**Band gap, lattice parameter a and formation energy of crystals of space group R3 that contain oxygen**

In the table, 8 crystals of space group R3 that contain oxygen are given with their band gap, lattice parameter a and formation energy, which were obtained from PBE calculations in the unnamed plane-wave code. Unlike the other columns, the mean atomic mass follows directly from the formula.

```
crystal      band gap (eV)  a (Å)  mean atomic mass (u)  formation energy (eV/atom)
CoNi3O6              0.000  4.874                 33.10                       −0.84
Na2Sb2S3O3           0.000  5.513                 43.37                       −0.79
Na2Ta2S3O3           1.182  6.077                 55.21                       −1.63
Hf2FeCuO6            0.195  5.389                 57.24                       −2.26
YIn3O6               1.851  5.628                 52.94                       −2.01
Nb2Ag2Se3O3          0.000  6.260                 68.65                       −1.04
Fe2RuSbO6            0.000  5.283                 43.05                       −1.02
GaIn3O6              1.166  5.449                 51.02                       −1.57
```

A tendency can be seen for the band gap to be smaller in crystals whose formation energy is higher. An exception is found for Na2Ta2S3O3 and Hf2FeCuO6: the formation energy of Na2Ta2S3O3 is higher (−1.63 eV/atom against −2.26 eV/atom), yet its band gap is larger (1.182 eV against 0.195 eV).